## Crystals that contain copper: calculated elastic constant C33, band gap and volume per atom

Using GPAW 26.7.0, I obtained the elastic constant C33, band gap and volume per atom of 7 crystals that contain copper at the PBE+D3(BJ) level. These calculated values are listed in the table.

```
crystal	C33 (GPa)	band gap (eV)	volume per atom (Å³)
CuBr2 (P4/mmm)	18.62	0.000	29.8
CuI2 (P4/mmm)	15.08	0.000	37.6
GaCuS2 (P4/mmm)	184.06	0.000	15.5
CuAsPCl (P3m1)	59.27	0.267	18.3
CuBr (wurtzite)	79.83	0.531	22.5
CuH (wurtzite)	174.78	0.615	7.7
CuCl (wurtzite)	86.01	0.640	19.2
```

Of the crystals in the table, GaCuS2 has the highest elastic constant C33, 184.06 GPa, and CuI2 has the lowest, 15.08 GPa. On the whole, the elastic constant C33 falls as the volume per atom rises: where the volume per atom is larger, the elastic constant C33 is mostly lower. I find a departure from this tendency in GaCuS2 and CuH. The volume per atom is 15.5 Å³ for GaCuS2 and 7.7 Å³ for CuH, so it is larger for GaCuS2, yet the elastic constant C33 of GaCuS2, 184.06 GPa, is higher than the 174.78 GPa of CuH.